# Niobium-doped crystals that contain oxygen and their calculated change in volume per atom, substitution energy and distance to the site's neighbours

Listed here are 12 niobium-doped crystals that contain oxygen together with their change in volume per atom, substitution energy and distance to the site's neighbours, which were computed with PET-MAD-S 1.6 using UPET.

```
crystal     crystal structure                                                                defect  change in volume (%)  substitution energy (eV)  mean distance to neighbours (Å)
CsGaRe2O6              P4/mmm                                            Nb-doped, cell of 30 atoms                  0.67                     -4.07                           2.0535
ReO3                   P6_322  Nb-doped, +1.5% biaxial strain in the (0001) plane, cell of 24 atoms                  1.08                     -3.44                           1.9709
Re3MoO12                 Pmmm                                            Nb-doped, cell of 32 atoms                  1.74                     -3.06                           1.9498
RuWO5                    Pmma                                            Nb-doped, cell of 28 atoms                  0.21                     -1.71                           1.9358
WGeO5                    Pmma                                            Nb-doped, cell of 28 atoms                  0.95                     -1.22                           2.0505
CaMo2PbO8                 I-4                                            Nb-doped, cell of 24 atoms                 -3.07                     -0.39                           1.8712
WMoO6                    Cmcm                                            Nb-doped, cell of 32 atoms                  1.02                     -0.20                           1.9233
W3MoO12                    P4                                            Nb-doped, cell of 32 atoms                  0.85                     -0.07                           1.9213
WO3                    P4/ncc                                            Nb-doped, cell of 32 atoms                  0.98                      0.20                           1.9241
ZrWCO                     R3m                                            Nb-doped, cell of 28 atoms                 -1.39                      0.93                           2.2852
Ti4O5                    I4/m                                            Nb-doped, cell of 36 atoms                  0.80                      1.26                           2.1511
BaSr2Ti3O9              P-3m1                                            Nb-doped, cell of 30 atoms                  1.63                      1.29                           1.9931
```

Of all the crystals in the table, Nb-doped BaSr2Ti3O9 shows the highest substitution energy (1.29 eV) and Nb-doped CsGaRe2O6 the lowest (-4.07 eV). Within this set, knowing the substitution energy of a crystal says little about its distance to the site's neighbours. Taken separately, the 3 crystals that contain rhenium average -3.52 eV in substitution energy, and the rest average 0.01 eV. The defects are neutral, and their energies refer to atoms exchanged with the pure elements.